### Bulk modulus, lattice parameter c and shear modulus of crystals of space group Amm2 that contain phosphorus

Calculated values of the bulk modulus, lattice parameter c and shear modulus for 7 crystals of space group Amm2 that contain phosphorus are summarized below. The calculations used PET-OMAD-S+D3(BJ) as implemented in UPET 0.3.1.

| crystal | bulk modulus (GPa) | c (Å) | shear modulus (GPa) |
|---|---|---|---|
| Al2B2AsP3 | 110.64 | 10.5113 | 56.74 |
| Al4AsP3 | 83.17 | 10.9399 | 40.20 |
| Ga4As3P | 73.86 | 11.0974 | 39.47 |
| Al4As3P | 77.06 | 11.1412 | 37.16 |
| Ga4In4As3P5 | 70.48 | 11.3869 | 33.48 |
| Al8Sb6AsP | 60.04 | 11.8628 | 29.69 |
| In4As3P | 61.73 | 11.9448 | 26.38 |

The lattice parameter c ranges from 10.5113 Å for Al2B2AsP3 to 11.9448 Å for In4As3P. The lattice parameter c and the shear modulus put the crystals in precisely opposite order. Along Al4As3P 11.1412 Å, Ga4As3P 11.0974 Å, In4As3P 11.9448 Å, where a single element moves down its group, the lattice parameter c neither rises nor falls consistently.